We calculated the band gaps of 10 crystals that contain selenium with HSE06. The calculations were run in VASP, and the results are collected in the table below. Before these calculations, the structures had been relaxed with another method, r2SCAN. The mean atomic mass is given from the formula of each crystal. No calculation of the structure enters it.

```
crystal       structure  mean atomic mass (u)  band gap (eV)
Ba3SeS2           P-3m1                    93            3.0
VSe                Cmcm                    65            2.4
BeCd2Se3             Cc                    78            2.3
Cd2SeS            P-4m2                    84            1.8
Rb2Pd3Se4          Fddd                    90            1.7
Zr3HfSe4S4           C2                    75            0.9
Ag2HgSnSe2S2         C2                    95            0.6
TlSe          NiAs type                   142            0.0
Hg6Te5Se           Cmmm                   160            0.0
TlCuSe2           I-42d                   106            0.0
```

As a rule, crystals with a higher mean atomic mass have a smaller band gap, though the tendency is not strict. One exception is Ba3SeS2. Its mean atomic mass is higher than that of Zr3HfSe4S4 (93 u against 75 u), yet its band gap is larger (3.0 eV against 0.9 eV).